Electron affinity, surface energy and ionisation energy computed for a set of films that contain copper

This table collects calculated electron affinity, surface energy and ionisation energy for 7 films that contain copper, obtained with PBE in the unnamed code.

```
crystal            crystal structure    film  electron affinity (eV)  surface energy (J/m²)  ionisation energy (eV)
InCuSe2(110)                   I-42d   6.2 Å                   4.342                   0.30                   5.155
Li4CuAgSb2(11-20)                R3m  11.5 Å                   3.439                   0.47                   3.563
AlCuSe2(110)                   I-42d   4.0 Å                   3.333                   0.28                   5.828
InCuO2(11-20)                   P3m1   5.2 Å                   4.618                   0.60                   4.651
SrCu2O3(100)                    Pmmn   4.0 Å                   4.450                   0.81                   4.490
FeCuSeO(11-20)                  P3m1   5.2 Å                   5.050                   0.07                   5.157
CuAsS(100)                      Pnma  17.1 Å                   4.255                   0.33                   4.346
```

Crystals with a higher surface energy tend to have a lower ionisation energy. Compared with CuAsS(100), InCuO2(11-20) goes against the tendency. Its surface energy is higher (0.60 J/m² against 0.33 J/m²), but its ionisation energy is higher (4.651 eV against 4.346 eV).

A similar exception appears for SrCu2O3(100) relative to Li4CuAgSb2(11-20). Its surface energy is higher (0.81 J/m² against 0.47 J/m²), while its ionisation energy is higher (4.490 eV against 3.563 eV). The surface energy ranges from 0.07 J/m² for FeCuSeO(11-20) to 0.81 J/m² for SrCu2O3(100). For the 3 crystals that contain selenium, the mean surface energy is 0.22 J/m², against 0.55 J/m² for the rest.